# Calculated minimum direct gap, electron affinity and ionisation energy of films with (001) faces

Below are the minimum direct gap, electron affinity and ionisation energy of 8 films with (001) faces. All values come from calculations with HSE06 in Quantum ESPRESSO. Before these calculations, all structures were relaxed with r2SCAN.

| crystal | crystal structure | film | minimum direct gap (eV) | electron affinity (eV) | ionisation energy (eV) |
|---|---|---|---|---|---|
| MgNb2S4(001) | Pnnm | 6.7 Å | 0.6 | 3.88 | 4.435 |
| TiO2(001) | Pbcn | 4.9 Å | 4.0 | 4.02 | 8.009 |
| CdCl2(001) | Pnnm | 7.8 Å | 4.1 | 4.54 | 8.658 |
| LiScO2(001) | P4_12_12 | 4.9 Å | 4.3 | 1.42 | 5.721 |
| NaHS(001) | P2_1/m | 11.6 Å | 4.3 | 1.63 | 5.938 |
| SiO2(001) | rutile | 9.4 Å | 4.4 | 3.44 | 7.863 |
| CaCl2(001) | Pnnm | 10.3 Å | 6.3 | 1.47 | 7.685 |
| CaSO4(001) | Cmcm | 7.0 Å | 7.7 | 1.23 | 8.357 |

The electron affinity ranges from 1.23 eV for CaSO4(001) to 4.54 eV for CdCl2(001). The electron affinity and the minimum direct gap tend to move in opposite directions: crystals with a larger electron affinity mostly show a smaller minimum direct gap. Compare CdCl2(001) and MgNb2S4(001). Although the electron affinity of CdCl2(001) is larger (4.54 eV against 3.88 eV), its minimum direct gap (4.1 eV) is larger than the 0.6 eV of MgNb2S4(001).